For 13 films with (110) faces, the electron affinity, ionisation energy and band gap were calculated with r2SCAN, using the unnamed code, and are listed below.

| crystal | crystal structure | film | electron affinity (eV) | ionisation energy (eV) | band gap (eV) |
|---|---|---|---|---|---|
| GaBi(110) | zinc blende | 9.0 Å | 3.915 | 4.2 | 0.280 |
| LaH3(110) | Fm-3m | 9.7 Å | 1.505 | 2.5 | 1.033 |
| AlAgSe2(110) | I-42d | 6.4 Å | 4.156 | 6.1 | 1.947 |
| HgTe(110) | zinc blende | 9.2 Å | 4.152 | 5.1 | 0.977 |
| InSb(110) | – | 12 Å, Sb at the surface | 3.978 | 4.8 | 0.857 |
| CdGeAs2(110) | I-42d | 4.2 Å | 4.383 | 5.5 | 1.158 |
| TiO2(110) | rutile | 16.2 Å | 5.584 | 7.6 | 2.018 |
| ThCl4(110) | I4_1/amd | 14.9 Å | 4.457 | 8.5 | 4.081 |
| SiGe(110) | zinc blende | 7.9 Å, H-capped | 3.223 | 4.7 | 1.479 |
| KNaSe(110) | half-Heusler | 12.9 Å | 1.783 | 4.1 | 2.286 |
| HfO2(110) | P4_2/mnm | 10.4 Å | 3.946 | 7.2 | 3.251 |
| GaN(110) | zinc blende | 14.6 Å | 3.971 | 5.9 | 1.949 |
| Ga2SbAs(110) | – | 9 Å, As at the surface | 3.959 | 4.8 | 0.879 |

In most cases, a higher ionisation energy goes with a larger electron affinity. The tendency does not hold for HfO2(110) compared with HgTe(110). Although the ionisation energy of HfO2(110) is higher, at 7.2 eV against 5.1 eV, its electron affinity of 3.946 eV is smaller than the 4.152 eV of HgTe(110). Of all entries, TiO2(110) has the largest electron affinity (5.584 eV) and LaH3(110) the smallest electron affinity (1.505 eV).